Table of ionisation energy, band gap and electron affinity for films with (110) faces

Here are 9 films with (110) faces. The ionisation energy, band gap and electron affinity in each row come from HSEsol calculations run in VASP 6.6.1. Before these calculations, the structures had been relaxed with LDA.

| crystal | crystal structure | film | ionisation energy (eV) | band gap (eV) | electron affinity (eV) |
|---|---|---|---|---|---|
| YScAl2N4(110) | – | 8 Å, Y at the surface | 2.4 | 0.93 | 1.5 |
| ZnSnSb2(110) | I-42d | 4.4 Å | 5.2 | 0.97 | 4.2 |
| InSb(110) | zinc blende | 18.2 Å | 4.9 | 1.09 | 3.8 |
| LuScAl2N4(110) | – | 8 Å, Lu at the surface | 3.1 | 1.58 | 1.5 |
| ScAl2GaN4(110) | – | 8 Å, Ga at the surface | 5.5 | 2.29 | 3.2 |
| SnS2(110) | I-42d | 7.6 Å | 6.9 | 2.31 | 4.6 |
| ScAlN2(110) | – | 8 Å, Sc at the surface | 4.2 | 2.51 | 1.7 |
| SiO2(110) | C222_1 | 12.9 Å | 8.0 | 3.99 | 4.0 |
| RbKCl2(110) | P4/mmm | 12.5 Å | 7.1 | 6.14 | 0.9 |

The band gap ranges from 0.93 eV for YScAl2N4(110) up to 6.14 eV for RbKCl2(110). Crystals with a larger band gap mostly have a higher ionisation energy too. Compare LuScAl2N4(110) and ZnSnSb2(110). The band gap of LuScAl2N4(110) is larger, 1.58 eV against 0.97 eV, but its ionisation energy is lower: 3.1 eV against 5.2 eV.